Below, the net spin moment per atom, formation energy and volume per atom are listed for 8 crystals of space group P6_3. These values were obtained from calculations with PBE+U in VASP 6.6.1. The mean atomic mass is not a result of the calculations but follows directly from the formula.

```
crystal,net moment per atom (μB),formation energy (eV/atom),volume per atom (Å³),mean atomic mass (u)
V4GeO7,0.833,-2.240,11.54,32
Mn3CoGeO7,1.167,-1.883,11.50,34
MnNi3GeO7,0.000,-1.606,10.71,35
CsVSiO4,0.286,-2.744,18.26,39
KVTeO4,0.286,-1.858,18.97,40
Gd3CuSiS7,1.750,-1.811,20.79,66
Gd3CuGeS7,1.750,-1.721,21.13,69
Gd3CuSnS7,1.750,-1.702,22.12,73
```

A tendency can be seen for the volume per atom to be larger where the net spin moment per atom is larger. This does not hold for Mn3CoGeO7 and KVTeO4. The net spin moment per atom of Mn3CoGeO7 is larger (1.167 μB against 0.286 μB), but its volume per atom is smaller, at 11.50 Å³ against 18.97 Å³. The 3 crystals that contain sulfur have a mean net spin moment per atom of 1.750 μB, and the others one of 0.514 μB.